**Density of states near the Fermi level and distance to the site's neighbours of point defects in crystals that contain platinum**

This table holds density of states near the Fermi level and distance to the site's neighbours for 14 point defects in crystals that contain platinum. The calculations used PBE as implemented in the unnamed code.

```
crystal,crystal structure,defect,DOS within 0.4 eV of the Fermi level (states/eV per atom),mean distance to neighbours (Å)
Pt3W,I4/mmm,20% Re,0.7,2.80
MnFeNiPt,Pmm2,"Pb-doped, cell of 32 atoms",1.0,2.78
PtIr7,C2/m,"Ga-doped, cell of 32 atoms",1.0,2.74
CoPtSi2,Pmc2_1,6.25% In,0.3,2.66
FeCo6Pt7,P4/mmm,7.14% Pb,1.1,2.78
TiAl6Pt2,I4/mmm,"Pb-doped, cell of 36 atoms",0.6,2.72
Pt3Te4Se2,Cm,12.5% Bi,0.3,2.80
Ni3Pt,Cu3Au type,12.5% Ag,1.5,2.61
Cu6PtAs,Fm-3m,"Pd-doped, cell of 32 atoms",0.3,2.65
Al4NiCuPt2,Amm2,"Zn-doped, cell of 32 atoms",0.3,2.81
Fe4Ni3Pt,Cmmm,"Ir-doped, cell of 32 atoms",0.8,2.57
CoPtSi4,R-3m,"Fe-doped, cell of 24 atoms",0.3,2.33
Cu3Pt,Cu3Au type,"Ir-doped, cell of 32 atoms",0.5,2.62
Co2Ni3PtSi6,Pm,16.7% Pd,0.3,2.68
```

There is no clear trend between density of states near the Fermi level and distance to the site's neighbours among these crystals.